### Volumes per atom across crystals that contain hydrogen

The table below covers 17 crystals that contain hydrogen. The volumes per atom in it were calculated with PBE, using VASP. The mean atomic mass is set by the formula alone, and the calculations don't enter into it.

\begin{tabular}{lrrr}
\hline
crystal & structure & mean atomic mass (u) & volume per atom (Å³) \\
\hline
MnH4 & P-6m2 & 12 & 5.8 \\
Ni3H2 & P-3m1 & 36 & 7.3 \\
MgSiH2O4 & Pm & 15 & 7.4 \\
Ti2H3 & P-3m1 & 20 & 8.0 \\
HgH3 & Cu3Au type & 51 & 9.0 \\
BeGaH3 & cubic perovskite & 16 & 9.6 \\
ReBiH4 & F-43m & 67 & 10.2 \\
TmH2 & P6\_3/mmc & 57 & 10.4 \\
Cu3H & Fm-3m & 48 & 10.9 \\
Hf3H4 & Immm & 77 & 11.0 \\
Ta2H & antifluorite & 121 & 14.0 \\
Zr2H3 & Pmmm & 37 & 14.7 \\
Hf2H & R-3m & 119 & 16.3 \\
CsVH3 & P6\_3/mmc & 37 & 18.6 \\
Hf3H & Pm-3n & 134 & 19.1 \\
SnH & P-3m1 & 60 & 27.6 \\
Pb4H & P6/mmm & 166 & 32.3 \\
\hline
\end{tabular}

Now compare mean atomic mass with volume per atom: crystals with a higher mean atomic mass mostly have a larger volume per atom too. If you compare ReBiH4 with CsVH3, it goes against the trend. ReBiH4 has the higher mean atomic mass (67 u against 37 u), and still its volume per atom (10.2 Å³) is smaller than that of CsVH3 (18.6 Å³).